For 6 crystals of space group P-42m, the formation energy, density and volume per atom were calculated in SevenNet at the SevenNet-0+D3(BJ) level and are listed in the table. Only the mean atomic mass is not a calculated value. It is derived from the formula.

```
crystal        mean atomic mass (u)  formation energy (eV/atom)  density (g/cm³)  volume per atom (Å³)
ZrHf3O8                        62.9                     -3.5623             9.38                  11.1
ZrHf3Se8                      104.9                     -1.1961             7.59                  22.9
LaScAl4Bi2O12                  45.1                     -2.7599             7.17                  10.4
Zr3HfO8                        48.3                     -3.4587             7.07                  11.4
ZrHf3S8                        73.6                     -1.5516             6.14                  19.9
YAl2GaN4                       33.6                     -1.1358             4.44                  12.6
```

The largest volume per atom in the table belongs to ZrHf3Se8 (22.9 Å³), the smallest to LaScAl4Bi2O12 (10.4 Å³). Sorting by volume per atom roughly sorts by formation energy too: a larger volume per atom mostly goes with a higher formation energy. Compare ZrHf3O8 and LaScAl4Bi2O12: the volume per atom of ZrHf3O8 is larger (11.1 Å³ against 10.4 Å³), while its formation energy of -3.5623 eV/atom is lower than the -2.7599 eV/atom of LaScAl4Bi2O12. Crystals that contain oxygen (3 of them) average 11.0 Å³ in volume per atom, compared with 18.5 Å³ for the remaining entries. Going down the group, the volume per atom rises at each step: ZrHf3O8 11.1 Å³, ZrHf3S8 19.9 Å³, ZrHf3Se8 22.9 Å³.